Using VASP, the minimum direct gap and density of the 14 crystals of space group P4/nmm collected in this table were computed with PBEsol.

| crystal | minimum direct gap (eV) | density (g/cm³) |
|---|---|---|
| MgHF | 1.18 | 2.579 |
| Na2InH4O4F | 3.18 | 2.748 |
| RbCaAs | 1.51 | 3.253 |
| CsAgCl2 | 2.50 | 4.312 |
| SrAgSBr | 1.21 | 5.152 |
| LaSBr | 0.89 | 5.573 |
| ScGaN2 | 0.31 | 5.694 |
| Cd3SiO5 | 0.96 | 6.340 |
| BaCdSbF | 0.22 | 6.500 |
| LaCuSeO | 1.44 | 7.084 |
| ZnPbO2 | 1.10 | 7.154 |
| BaCdBiF | 0.15 | 7.684 |
| Bi2Se2O | 0.75 | 8.317 |
| HfPbN2 | 0.61 | 10.887 |

Crystals with a higher density tend to have a smaller minimum direct gap. Compared with LaSBr, LaCuSeO has a higher density (7.084 g/cm³ vs. 5.573 g/cm³) and still a larger minimum direct gap (1.44 eV vs. 0.89 eV), contrary to the trend. Among these crystals, HfPbN2 has the highest density, 10.887 g/cm³, and MgHF the lowest density, 2.579 g/cm³. From calculations of this kind alone, it is not clear that all of these crystals can be made, and some exist only on paper.